Crystals of two elements: minimum direct gap, mean nearest-neighbour distance and Poisson's ratio

The minimum direct gap, mean nearest-neighbour distance and Poisson's ratio in the following table were computed in VASP 6.6.1 with PBE+U, for 7 crystals of two elements.

```
crystal             minimum direct gap (eV)  mean nearest-neighbour distance (Å)  Poisson's ratio
ZnSe (zinc blende)                      1.5                                 2.47             0.29
CuI (zinc blende)                       2.1                                 2.66             0.33
MgSe (zinc blende)                      2.5                                 2.59             0.34
CuBr (zinc blende)                      1.8                                 2.49             0.36
CuCl (zinc blende)                      2.1                                 2.36             0.37
Cu2O (Pn-3m)                            0.8                                 1.85             0.46
Cu2S (Pn-3m)                            2.3                                 2.15             0.47
```

Of all the crystals here, Cu2S has the highest Poisson's ratio (0.47), while ZnSe has the lowest (0.29). The Poisson's ratio and the mean nearest-neighbour distance mostly move in opposite directions here: when the Poisson's ratio is higher, the mean nearest-neighbour distance tends to be smaller. This does not hold for MgSe and ZnSe. Although MgSe has a higher Poisson's ratio, 0.34 against 0.29, its mean nearest-neighbour distance of 2.59 Å is larger than the 2.47 Å of ZnSe. In the series CuCl 0.37, CuBr 0.36, CuI 0.33, only one element changes, moving down a group of the periodic table, and the Poisson's ratio falls at every step.